# Transverse speed of sound, heat capacity at 300 K, estimated Vickers hardness and mean nearest-neighbour distance of crystals of three elements: calculated values

For 11 crystals of three elements, I calculated the transverse speed of sound, heat capacity at 300 K, estimated Vickers hardness and mean nearest-neighbour distance with PET-OMAD-S in UPET. The results are in the table below.

<table>
<tr><th>crystal</th><th>transverse speed of sound (km/s)</th><th>isobaric heat capacity at 300 K (J/(K·mol of atoms))</th><th>estimated Vickers hardness (GPa)</th><th>mean nearest-neighbour distance (Å)</th></tr>
<tr><td>GaInN2 (I-42d)</td><td>3.298</td><td>18.9</td><td>10.90</td><td>2.01</td></tr>
<tr><td>Ga4AsN3 (P-43m)</td><td>3.372</td><td>20.2</td><td>10.19</td><td>2.05</td></tr>
<tr><td>Ga3BP4 (P-43m)</td><td>3.615</td><td>20.8</td><td>7.99</td><td>2.15</td></tr>
<tr><td>AlGa3P4 (P-43m)</td><td>3.463</td><td>21.7</td><td>6.70</td><td>2.36</td></tr>
<tr><td>Ga3InP4 (P-4m2)</td><td>2.969</td><td>22.2</td><td>5.79</td><td>2.38</td></tr>
<tr><td>Al4Sb3As (P3m1)</td><td>2.655</td><td>22.7</td><td>4.40</td><td>2.59</td></tr>
<tr><td>Ga2SbP (I-42d)</td><td>2.699</td><td>23.0</td><td>5.61</td><td>2.44</td></tr>
<tr><td>AlIn2As3 (Imm2)</td><td>2.312</td><td>23.4</td><td>4.09</td><td>2.52</td></tr>
<tr><td>AlIn2As3 (I-4m2)</td><td>2.328</td><td>23.4</td><td>4.14</td><td>2.55</td></tr>
<tr><td>AlIn3As4 (P-4m2)</td><td>2.232</td><td>23.5</td><td>3.91</td><td>2.57</td></tr>
<tr><td>AlGa2Sb3 (I-4m2)</td><td>2.308</td><td>23.6</td><td>4.12</td><td>2.65</td></tr>
</table>

The estimated Vickers hardness and the heat capacity at 300 K tend to move in opposite directions: crystals with a higher estimated Vickers hardness mostly show a lower heat capacity at 300 K. An exception can be seen in Ga2SbP, whose estimated Vickers hardness (5.61 GPa) is higher than that of Al4Sb3As (4.40 GPa), while its heat capacity at 300 K (23.0 J/(K·mol of atoms)) is higher than that of Al4Sb3As (22.7 J/(K·mol of atoms)).

The 6 crystals that contain aluminium have a mean heat capacity at 300 K of 23.1 J/(K·mol of atoms), the others one of 21.0 J/(K·mol of atoms). Of the crystals in the table, AlGa2Sb3 has the highest heat capacity at 300 K, at 23.6 J/(K·mol of atoms), and GaInN2 has the lowest heat capacity at 300 K, at 18.9 J/(K·mol of atoms).